Below, 10 crystals of four elements are compared by their volume per atom, minimum optical phonon frequency and density, each calculated with SevenNet-l3i5 as implemented in SevenNet.

\begin{tabular}{lrrr}
\hline
crystal & volume per atom (Å³) & min. optical phonon at Γ (cm⁻¹) & density (g/cm³) \\
\hline
Ba3ZnP2O (P4/mmm) & 31.22 & -117.90 & 4.22 \\
ZrVPb2S6 (P-3m1) & 24.30 & -101.02 & 5.12 \\
Cs2NaBiF6 (Fm-3m) & 20.23 & 38.09 & 5.02 \\
GaAuSeS (R3m) & 19.37 & -72.37 & 8.10 \\
Sc4TeSeO4 (Cmmm) & 16.17 & -94.60 & 4.63 \\
SiGe2Sn3N8 (Pm) & 14.35 & 64.80 & 5.30 \\
BaSc2NbO6 (R32) & 13.82 & -220.74 & 5.00 \\
Zr2HfMoN4 (Pmm2) & 11.70 & 45.56 & 9.10 \\
LaTiAl2O6 (P-3m1) & 11.58 & 93.67 & 4.83 \\
TiAl2PbO6 (I-42m) & 10.26 & -269.19 & 6.56 \\
\hline
\end{tabular}

The density does not follow the minimum optical phonon frequency in any clear way across this set.

Readers scanning the phonon table should treat any negative frequency as an imaginary one. Its presence shows that the structure cannot stay stable in this form.